### Table of effective electron mass and mean nearest-neighbour distance for crystals that contain gallium

Calculations with r2SCAN+rVV10, performed in VASP, yield the effective electron mass and mean nearest-neighbour distance of the 12 crystals that contain gallium listed below.

```
crystal,structure,electron mass (mₑ),mean nearest-neighbour distance (Å)
Al2GaP2N,P3m1,0.216,2.15
TaGaC2,P6_3mc,0.410,2.03
GaBN2,P-62m,0.396,1.56
Ga4As3P,Pc,0.078,2.40
Ga2TeSe,P3m1,0.130,2.50
YGaN2,P3m1,0.152,2.02
Na2AlGaS4,I-4,0.312,2.38
GaBP2,P3m1,0.305,2.08
Ga2BN3,Amm2,0.410,1.58
GaB2N3,Fmm2,0.553,1.52
GaBN2,C2/m,0.464,1.54
AlGa5N6,R3,0.208,1.92
```

With respect to the mean nearest-neighbour distance, the extremes are Ga2TeSe at 2.50 Å and GaB2N3 at 1.52 Å. A larger effective electron mass goes, as a rule, with a smaller mean nearest-neighbour distance. The tendency does not hold for Na2AlGaS4 and YGaN2. With an effective electron mass of 0.312 mₑ, Na2AlGaS4 exceeds YGaN2 (0.152 mₑ), but the mean nearest-neighbour distance of Na2AlGaS4, 2.38 Å, is larger than that of YGaN2, 2.02 Å.